Crystals of two elements: minimum direct gaps

This table covers 7 crystals of two elements. Its columns give the minimum direct gaps. The numbers come from r2SCANh calculations run in VASP. The structures used here were not relaxed with the same method. They were relaxed beforehand with HSE06+D3. The average atomic mass is given for reference. It follows from the formula of each crystal.

```
crystal  structure  mean atomic mass (u)  minimum direct gap (eV)
CO2         rutile                 14.67                     8.50
SiS2        P2_1/c                 30.74                     4.47
GeS2        P2_1/c                 45.58                     3.73
SnS2        P2_1/c                 60.94                     3.04
GaS           R-3m                 50.89                     2.72
AsCl5         C2/m                 42.03                     2.23
Sb2Te3        R-3m                125.26                     0.50
```

Now compare the minimum direct gap with the mean atomic mass. Crystals with a larger minimum direct gap mostly have a lower mean atomic mass. This is a tendency, not a strict rule. Here is one exception. The minimum direct gap of SnS2 is 3.04 eV, and that of AsCl5 is 2.23 eV. So SnS2 has the larger minimum direct gap. But the mean atomic mass of SnS2 is higher: 60.94 u, compared with 42.03 u for AsCl5. The minimum direct gap is largest for CO2. Its value is 8.50 eV. The minimum direct gap is smallest for Sb2Te3. Its value is 0.50 eV.